Results on work function and density of states near the Fermi level for films with (100) faces

Calculations with VASP at the r2SCAN level have now been completed for 10 films with (100) faces, and the table gives their work function and density of states near the Fermi level. The crystal structures used here had been relaxed beforehand with PBEsol.

```
crystal,crystal structure,film,work function (eV),DOS within 0.2 eV of the Fermi level (states/eV per atom)
TiAg(100),P4/nmm,5.7 Å,3.59,1.0
TiCd(100),P4/nmm,5.7 Å,3.71,1.1
Hf2In5(100),–,"10 Å, In at the surface",3.83,0.7
ZrAl3(100),I4/mmm,4.0 Å,4.00,0.6
TaW(100),C2/m,6.4 Å,4.00,1.0
SrCu2Sb2(100),P4/nmm,6.8 Å,4.14,0.4
TiAl3(100),I4/mmm,7.6 Å,4.43,0.7
ZrTaIr2Si2(100),Pmn2_1,7.7 Å,4.62,0.6
CoPdSi2(100),P2_1,13.8 Å,4.71,0.4
V3B4(100),Immm,4.4 Å,4.75,0.5
```

In general, the work function is smaller where the density of states near the Fermi level is higher, with some exceptions. Against this trend, TiAl3(100) has a higher density of states near the Fermi level than ZrAl3(100) (0.7 states/eV per atom and 0.6 states/eV per atom), but its work function of 4.43 eV is larger than the 4.00 eV of ZrAl3(100).